# Calculated band gap, mean nearest-neighbour distance and density, crystals of three elements

This entry records the band gap, mean nearest-neighbour distance and density of 9 crystals of three elements. The values came from r2SCAN+rVV10 calculations run in VASP. Unlike the other columns, the mean atomic mass followed directly from the formula.

| crystal | structure | band gap (eV) | mean atomic mass (u) | mean nearest-neighbour distance (Å) | density (g/cm³) |
|---|---|---|---|---|---|
| PbIBr | P3m1 | 2.76 | 138 | 3.1047 | 5.95 |
| MgHgTe2 | P-4m2 | 1.00 | 120 | 2.7961 | 5.84 |
| ScHfSb | P4/nmm | 0.00 | 115 | 2.9463 | 8.43 |
| ZrTeSe | P-3m1 | 0.00 | 99 | 2.7821 | 5.81 |
| NaBiS2 | R-3m | 1.82 | 74 | 2.8453 | 5.25 |
| BaGa2H2 | P-3m1 | 0.00 | 56 | 1.8730 | 5.39 |
| Al2AsP | Pmn2_1 | 1.66 | 40 | 2.3856 | 3.08 |
| TiVSi4 | F222 | 0.00 | 35 | 2.4836 | 4.44 |
| CrClO | Pmmn | 1.45 | 34 | 2.0906 | 3.64 |

The table showed a tendency for the density to be higher in crystals whose mean atomic mass was higher. PbIBr and ScHfSb were one exception. Although PbIBr had the higher mean atomic mass (138 u, against 115 u for ScHfSb), its density of 5.95 g/cm³ was lower than the 8.43 g/cm³ of ScHfSb.

Although the atoms of PbIBr were heavier on average, it was the less dense of the two. Its volume per atom was 38.5 Å³, compared with 22.7 Å³ for ScHfSb, and density is mean atomic mass divided by volume per atom. That explained it fully. Of the crystals in the table, ScHfSb had the highest density (8.43 g/cm³) and Al2AsP the lowest density (3.08 g/cm³).